## Calculated electronic permittivity and mean nearest-neighbour distance of crystals that contain gallium

Calculations with PBEsol, run in the unnamed plane-wave code, provide the electronic permittivity and mean nearest-neighbour distance of the 9 crystals that contain gallium listed below.

```
crystal      structure  electronic relative permittivity  mean nearest-neighbour distance (Å)
Ba2Al3GaO8          P3                              3.16                               1.9127
Cs2LiGaH4F2       C2/m                              3.20                               2.0473
BaGa2O4         P6_322                              3.50                               1.9780
GaCuO2        P6_3/mmc                              6.05                               1.8781
MgAlGaSe4          I-4                              6.22                               2.4304
YGa4N5            C2/m                              9.24                               2.0650
Al5GaAs6          Pmm2                             10.10                               2.4555
AlGa4P5          I-4m2                             10.13                               2.3574
Ga2SiS           I-42d                             12.07                               2.3878
```

The mean nearest-neighbour distance ranges from 1.8781 Å for GaCuO2 to 2.4555 Å for Al5GaAs6. A larger mean nearest-neighbour distance is usually accompanied by a higher electronic permittivity in this table.

Not every pair follows the trend. Cs2LiGaH4F2, whose mean nearest-neighbour distance is larger than that of GaCuO2 (2.0473 Å versus 1.8781 Å), has an electronic permittivity of 3.20, which is lower than the 6.05 found for GaCuO2. The same irregularity appears in the comparison of MgAlGaSe4 with AlGa4P5, where MgAlGaSe4 combines the larger mean nearest-neighbour distance (2.4304 Å, against 2.3574 Å) with an electronic permittivity that is lower (6.22, against 10.13). Although the mean nearest-neighbour distance of Cs2LiGaH4F2 (2.0473 Å) is close to that of YGa4N5 (2.0650 Å), the two differ markedly in electronic permittivity, with 3.20 and 9.24.